For 11 crystals of three elements, the table lists volume per atom and density as calculated at the PBE+D3 level in VASP 6.6.1. The mean atomic mass needs no calculation. I derived it from the formula of each crystal.

| crystal | structure | mean atomic mass (u) | volume per atom (Å³) | density (g/cm³) |
|---|---|---|---|---|
| NaCrO2 | R-3m | 26.75 | 10.23 | 4.34 |
| BPO4 | I-4 | 17.63 | 10.65 | 2.75 |
| MgAl2C2 | P-3m1 | 20.46 | 11.29 | 3.01 |
| BaTiO3 | P4mm | 46.64 | 13.16 | 5.88 |
| YNi2P2 | I4/mmm | 53.65 | 13.68 | 6.51 |
| Ti3AlC | Pm-3m | 36.52 | 14.20 | 4.27 |
| CePt3B | P4mm | 147.23 | 15.90 | 15.38 |
| CaMn2P2 | P-3m1 | 42.38 | 16.38 | 4.30 |
| LaIrSi3 | I4mm | 83.08 | 17.77 | 7.76 |
| RbCdF3 | cubic perovskite | 50.97 | 18.09 | 4.68 |
| BiClO | P4/nmm | 86.81 | 19.12 | 7.54 |

I find the largest value of volume per atom for BiClO, 19.12 Å³, and the smallest for NaCrO2, 10.23 Å³. I see a general tendency for mean atomic mass and volume per atom to increase together. The tendency does not hold for YNi2P2 and CaMn2P2. Although YNi2P2 has the higher mean atomic mass, 53.65 u compared with 42.38 u, its volume per atom of 13.68 Å³ is smaller than the 16.38 Å³ of CaMn2P2. There is a further exception in my results. For CePt3B I obtain a mean atomic mass of 147.23 u and a volume per atom of 15.90 Å³, whereas for RbCdF3 the values are 50.97 u and 18.09 Å³. So CePt3B has the higher mean atomic mass, yet its volume per atom is smaller than that of RbCdF3.